The table below lists the calculated distance to the site's neighbours, change in volume per atom and substitution energy of 8 bismuth-doped crystals that contain selenium. All values were obtained with PET-MAD-S 1.6+D3(BJ) in UPET 0.3.1.

| crystal | crystal structure | defect | mean distance to neighbours (Å) | change in volume (%) | substitution energy (eV) |
|---|---|---|---|---|---|
| Mo2TeSe2S | P3m1 | Bi-doped, +1.6% biaxial strain in the (0001) plane, cell of 24 atoms | 2.87 | 0.595 | 0.9 |
| Mo4Te3Se2S3 | Cm | Bi-doped, cell of 24 atoms | 2.86 | 0.003 | 0.9 |
| MoTeSe | P-6m2 | Bi-doped, cell of 24 atoms | 2.86 | 0.269 | 0.9 |
| Ga2TeSe | R3m | Bi-doped, −1% biaxial strain in the (0001) plane, cell of 28 atoms | 2.65 | 0.181 | 1.4 |
| ZrHfSeS3 | P3m1 | Bi-doped, cell of 24 atoms | 3.09 | 0.678 | 2.7 |
| Zr2HfSe4S2 | P3m1 | Bi-doped, cell of 36 atoms | 3.08 | 0.756 | 3.0 |
| ZnSe | I-4m2 | Bi-doped, −1% biaxial strain in the (001) plane, cell of 32 atoms | 2.59 | 1.643 | 3.0 |
| Zr2HfSe6 | C2/m | Bi-doped, cell of 36 atoms | 2.86 | 1.396 | 4.2 |

A mean substitution energy of 1.0 eV is found for the 4 entries that contain tellurium, compared with 3.2 eV for the rest. There is a general tendency for the substitution energy to be higher where the change in volume per atom is larger. The tendency does not hold everywhere. For Bi-doped Mo2TeSe2S, the change in volume per atom is 0.595 %, above the 0.181 % of Bi-doped Ga2TeSe, but the substitution energy of Bi-doped Mo2TeSe2S, 0.9 eV, is lower than that of Bi-doped Ga2TeSe, 1.4 eV. The defects considered here are neutral, and their energies refer to atoms exchanged with the pure elements.